Effective electron mass and band gap for crystals that contain oxygen

This table gives the effective electron mass and band gap of 9 crystals that contain oxygen. The values come from PBE calculations run in GPAW 26.7.0. No calculation was needed for the mean atomic mass. The formula determines it.

```
crystal      structure  electron mass (mₑ)  band gap (eV)  mean atomic mass (u)
Cd4SiSnO8        F-43m                 0.2           0.44                    52
LuTlO2            R-3m                 0.6           1.05                   103
HfPbSO2         P4/mmm                 0.2           1.45                    90
SnO2            P6_322                 0.4           1.94                    50
MgGe2TeO6        Fm-3m                 0.3           2.01                    39
Mg9Zn2CdO12       C2/m                 0.3           2.78                    27
Y4Zr3HfO14        R-3m                 0.7           2.96                    47
ScGaO3            C2/m                 0.4           3.27                    33
Sc2SiGeO7           Cm                 2.4           4.37                    28
```

- Among these crystals, the band gap is largest for Sc2SiGeO7 (4.37 eV). It is smallest for Cd4SiSnO8 (0.44 eV).
- The band gap and the mean atomic mass tend to move in opposite directions. Where the band gap is larger, the mean atomic mass is mostly lower.
- ScGaO3 and Mg9Zn2CdO12 go against this tendency. ScGaO3 has the larger band gap of the two (3.27 eV against 2.78 eV). Yet its mean atomic mass is higher (33 u against 27 u).